For 6 point defects in crystals that contain zinc, the maximum atomic spin moment, defect formation energy and maximum gap near the Fermi level were calculated with PBEsol, using Quantum ESPRESSO. The results are given in the following table.

| crystal | crystal structure | defect | max. spin moment of an atom (μB) | defect formation energy (eV) | max. gap near the Fermi level (eV) |
|---|---|---|---|---|---|
| Zn2GeSnO6 | R3 | Ge vacancy, cell of 39 atoms | 0.32 | 10.7 | 1.500 |
| ZnCdC4S4N4 | I-4 | N vacancy, cell of 27 atoms | 0.28 | 3.0 | 1.678 |
| MgZnO2 | Cm | Mg vacancy (site 1 of 2), cell of 35 atoms | 0.30 | 8.1 | 2.001 |
| ZnCdGe2O6 | R3 | Zn vacancy, cell of 39 atoms | 0.12 | 5.6 | 2.122 |
| MgZnGa4O8 | F-43m | Zn-on-Ga antisite, cell of 28 atoms | 0.14 | 3.0 | 2.266 |
| MgZnAl4O8 | F-43m | Al vacancy, cell of 27 atoms | 0.40 | 12.0 | 3.767 |

The maximum gap near the Fermi level did not follow the defect formation energy in any recognizable way among these crystals.

The defects carried no charge, and their energies were referenced to the pure elements as the source and sink of atoms.